# Current results on density and volume per atom for crystals of three elements

This report covers 9 crystals of three elements. For each of them I calculated the density and volume per atom with vdW-DF-C09 in SIESTA 5.4.2, and the table gives the values.

| crystal | structure | density (g/cm³) | volume per atom (Å³) |
|---|---|---|---|
| Ca2ZnN2 | I4/mmm | 3.682 | 15.7 |
| Ga2InAs3 | R3 | 5.269 | 25.2 |
| In3Au8Bi | P-6m2 | 14.974 | 19.7 |
| Y2Mg3Cd5 | Amm2 | 5.703 | 23.7 |
| GeSiC2 | P-6m2 | 3.515 | 14.7 |
| BPS4 | I222 | 2.276 | 20.7 |
| In6AsP5 | P3m1 | 4.799 | 26.5 |
| Ni3Pt3Sn2 | P-4m2 | 14.169 | 14.6 |
| Al4BP5 | Cm | 2.414 | 18.8 |

Knowing the density of a crystal here tells me little about its volume per atom. Throughout, density equals the mean atomic mass over the volume per atom, times 1.6605 when the mass is in u, the volume in Å³ and the density in g/cm³.

I split the table: the mean volume per atom is 23.8 Å³ for the 3 crystals that contain indium and 18.0 Å³ for the remaining ones. In6AsP5 comes out with the largest volume per atom in the table, 26.5 Å³, while the smallest volume per atom, 14.6 Å³, belongs to Ni3Pt3Sn2.